### Calculated effective electron mass and band gap of crystals that contain carbon

Shown below are 6 crystals that contain carbon with their effective electron mass and band gap. All values were calculated with PBE using GPAW. Structural relaxation was done beforehand with PBEsol, a different method from that of the calculations themselves.

\begin{tabular}{lrrr}
\hline
crystal & structure & electron mass (mₑ) & band gap (eV) \\
\hline
Si2SnC & P31m & 0.337 & 0.332 \\
Si3SnC4 & Amm2 & 0.297 & 0.854 \\
TiSiC2 & P6\_3mc & 0.365 & 1.001 \\
TiSi3C4 & P3m1 & 0.446 & 1.103 \\
Si5SnC6 & R3 & 0.390 & 2.363 \\
Si2CO6 & C222 & 0.547 & 6.031 \\
\hline
\end{tabular}

There is a tendency for a larger effective electron mass to go with a larger band gap. Si2SnC and Si3SnC4 go against this tendency. The effective electron mass of Si2SnC is larger (0.337 mₑ against 0.297 mₑ), while its band gap is smaller: 0.332 eV against 0.854 eV. Of the crystals in the table, Si2CO6 has the largest band gap at 6.031 eV, and Si2SnC has the smallest, at 0.332 eV.